For 6 crystals that contain aluminium, the static permittivity, entropy at 298 K and maximum zone-centre phonon frequency without LO shift were calculated with LDA using Quantum ESPRESSO, and the results are collected in the following table.

| crystal | static relative permittivity | entropy at 298 K (J/(K·mol of atoms)) | max. phonon at Γ, no LO shift (cm⁻¹) |
|---|---|---|---|
| AlSb (zinc blende) | 13.2 | 32.86 | 315.84 |
| AlAs (zinc blende) | 11.5 | 27.34 | 360.01 |
| Al2AsP (P-4m2) | 11.0 | 24.07 | 420.26 |
| AlP (zinc blende) | 10.5 | 20.91 | 441.47 |
| AlN (wurtzite) | 8.5 | 10.15 | 731.18 |
| AlN (zinc blende) | 8.2 | 10.06 | 669.18 |

Every crystal occupies the same position whether the table is sorted by static permittivity or by entropy at 298 K. The entropy at 298 K ranges from 10.06 J/(K·mol of atoms) for AlN (zinc blende) to 32.86 J/(K·mol of atoms) for AlSb.